Table lists 15 crystals that contain phosphorus with Fermi velocity and density of states near the Fermi level, calculated with r2SCAN in VASP 6.6.1. Relaxation was done separately, with PBEsol. Mean atomic mass: taken from the formula, not computed.

```
crystal  structure  mean atomic mass (u)  mean Fermi velocity (×10⁵ m/s)  DOS within 0.2 eV of the Fermi level (states/eV per atom)
CrP      NiAs type                    41                            3.91                                                       0.53
ZnRuP2         R3m                    57                            3.96                                                       0.67
NbP        WC type                    62                            3.54                                                       0.21
TiNbPC         R3m                    46                            3.54                                                       0.35
InPN2         P3m1                    43                            5.20                                                       0.21
B2PN          R-3m                    17                           10.78                                                       0.23
WP         WC type                   107                            7.25                                                       0.35
AlWPC         P3m1                    63                            5.97                                                       0.51
GaSbP2       P-4m2                    63                            5.65                                                       0.45
NbP      rock salt                    62                            7.55                                                       0.67
Ni2PI         R-3m                    69                            4.17                                                       0.62
NiAgPI         R3m                    81                            3.39                                                       0.49
SnPbPF        Amm2                    94                            5.32                                                       0.19
BP       rock salt                    21                           11.72                                                       0.35
InPS2        P-6m2                    52                            7.14                                                       0.28
```

Of all entries, BP has the highest Fermi velocity and NiAgPI the lowest (11.72 ×10⁵ m/s and 3.39 ×10⁵ m/s). Mean atomic mass versus Fermi velocity: no discernible pattern.